**Calculated minimum direct gaps of crystals of space group R32**

Using GPAW, the minimum direct gaps of 13 crystals of space group R32 were calculated with LDA. The results are set out in the table below. Before these calculations, the structures were relaxed with PBE. The column for mean atomic mass is included for comparison. It is fixed by the formula rather than obtained from the calculations.

```json
[
  {"crystal": "CdSnO3", "mean atomic mass (u)": 55.8, "minimum direct gap (eV)": 0.411},
  {"crystal": "LaIn2BO6", "mean atomic mass (u)": 47.5, "minimum direct gap (eV)": 1.127},
  {"crystal": "GaInO3", "mean atomic mass (u)": 46.5, "minimum direct gap (eV)": 1.497},
  {"crystal": "AlInO3", "mean atomic mass (u)": 38.0, "minimum direct gap (eV)": 2.507},
  {"crystal": "BaZrAl2O6", "mean atomic mass (u)": 37.9, "minimum direct gap (eV)": 3.020},
  {"crystal": "ZnSiO3", "mean atomic mass (u)": 28.3, "minimum direct gap (eV)": 3.372},
  {"crystal": "SrZrAl2O6", "mean atomic mass (u)": 32.9, "minimum direct gap (eV)": 3.458},
  {"crystal": "SrHfAl2O6", "mean atomic mass (u)": 41.6, "minimum direct gap (eV)": 3.573},
  {"crystal": "LaYSc2O6", "mean atomic mass (u)": 41.4, "minimum direct gap (eV)": 3.837},
  {"crystal": "Ca2SiCO6", "mean atomic mass (u)": 21.6, "minimum direct gap (eV)": 3.847},
  {"crystal": "RbBe2BO3F2", "mean atomic mass (u)": 22.3, "minimum direct gap (eV)": 5.594},
  {"crystal": "CsBe2BO3F2", "mean atomic mass (u)": 27.5, "minimum direct gap (eV)": 5.685},
  {"crystal": "KBe2BO3F2", "mean atomic mass (u)": 17.1, "minimum direct gap (eV)": 5.694}
]
```

- Looking down the column for minimum direct gap, we find the largest value for KBe2BO3F2 (5.694 eV) and the smallest for CdSnO3 (0.411 eV).
- Crystals with a larger minimum direct gap mostly have a lower mean atomic mass.
- The tendency has exceptions. One is SrHfAl2O6, which has a larger minimum direct gap than BaZrAl2O6 (3.573 eV against 3.020 eV) but a mean atomic mass of 41.6 u, higher than the 37.9 u of BaZrAl2O6.
- LaYSc2O6 and ZnSiO3 also run against the tendency. Although the minimum direct gap of LaYSc2O6 is larger (3.837 eV, compared with 3.372 eV for ZnSiO3), its mean atomic mass is higher, at 41.4 u as opposed to 28.3 u.
- Along KBe2BO3F2 5.694 eV, RbBe2BO3F2 5.594 eV, CsBe2BO3F2 5.685 eV, where one element moves down its group while the rest stay the same, the minimum direct gap follows no consistent direction.